## Computed formation energy and minimum direct gap of selected crystals of four elements

For 13 crystals of four elements, the formation energy and minimum direct gap were calculated with PBE using SIESTA. The results are given in the table. Mean atomic masses were computed from the formula of each crystal and are not results of the calculations.

```
crystal      structure  formation energy (eV/atom)  mean atomic mass (u)  minimum direct gap (eV)
ZnCd3Se3S           Pm                     −0.6381                  83.9                     0.81
Ba2LaSbO6          R-3                     −2.5996                  63.1                     3.29
Sr2HfSnO6         C2/m                     −2.8604                  56.8                     3.56
SrLuGaO4          I4mm                     −2.7573                  56.6                     3.67
Al4SbAs2P           Cm                     −0.4230                  51.3                     1.04
ZrHf2SiO8         Cmm2                     −3.1655                  50.4                     2.49
YGa2InN4            Cm                     −0.4623                  49.9                     0.79
NaLiTa2O6         Amm2                     −2.6943                  48.8                     2.79
SrLi4Se2Br2     P4/mmm                     −1.5682                  48.1                     2.76
SrCa2Zr3O9      P4/mmm                     −3.2829                  39.0                     3.58
Y2ScNbO7            Cm                     −3.3518                  38.9                     4.20
Al2Ga3InN6        P3m1                     −0.7748                  38.5                     0.98
Li2MgNb2O7      I4/mmm                     −2.5514                  28.0                     2.04
```

Among the listed crystals, the formation energy is highest for Al4SbAs2P (−0.4230 eV/atom) and lowest for Y2ScNbO7 (−3.3518 eV/atom). With some exceptions, the crystals with a larger minimum direct gap are those with a lower formation energy. Although the minimum direct gap of Ba2LaSbO6 (3.29 eV) is larger than that of ZrHf2SiO8 (2.49 eV), the formation energy of Ba2LaSbO6 (−2.5996 eV/atom) is higher than that of ZrHf2SiO8 (−3.1655 eV/atom).